### Density, Fermi velocity and volume per atom of crystals of space group P3m1

Below are the density, Fermi velocity and volume per atom for 12 crystals of space group P3m1. All values come from LDA calculations that I ran in SIESTA 5.4.2.

<table>
<tr><th>crystal</th><th>density (g/cm³)</th><th>mean Fermi velocity (×10⁵ m/s)</th><th>volume per atom (Å³)</th></tr>
<tr><td>ZrNbN</td><td>7.6</td><td>3.269</td><td>14.350</td></tr>
<tr><td>VGeSnC</td><td>6.2</td><td>4.998</td><td>17.072</td></tr>
<tr><td>TaWN2</td><td>13.5</td><td>2.913</td><td>12.041</td></tr>
<tr><td>GaInSbP</td><td>5.3</td><td>3.531</td><td>26.668</td></tr>
<tr><td>HfTaCN</td><td>14.2</td><td>3.291</td><td>11.290</td></tr>
<tr><td>NbVC</td><td>7.1</td><td>2.380</td><td>12.078</td></tr>
<tr><td>Co2RhRu</td><td>11.3</td><td>3.646</td><td>11.777</td></tr>
<tr><td>HfMoSi</td><td>9.9</td><td>4.614</td><td>16.922</td></tr>
<tr><td>ZrTaCN</td><td>10.8</td><td>2.996</td><td>11.508</td></tr>
<tr><td>CuAgRu</td><td>11.1</td><td>4.093</td><td>13.530</td></tr>
<tr><td>SiSbBr</td><td>5.0</td><td>4.915</td><td>25.372</td></tr>
<tr><td>B2SbN</td><td>5.6</td><td>4.151</td><td>11.685</td></tr>
</table>

GaInSbP has the largest volume per atom in the table, at 26.668 Å³, and HfTaCN the smallest volume per atom, at 11.290 Å³. The data show an inverse link between volume per atom and density, although some crystals may not follow it. One exception is HfMoSi: its volume per atom is larger than that of B2SbN (16.922 Å³ against 11.685 Å³), yet its density is higher (9.9 g/cm³ against 5.6 g/cm³). Although HfMoSi has the larger volume per atom, it is denser than B2SbN because its atoms are heavier on average, 100.8 u against 39.3 u. I split the table into the 3 crystals that contain antimony and the remainder. The mean volume per atom is 21.242 Å³ in the first group and 13.396 Å³ in the second.

Whether all of these crystals can actually be made is not something these calculations show. Some of them exist only on paper.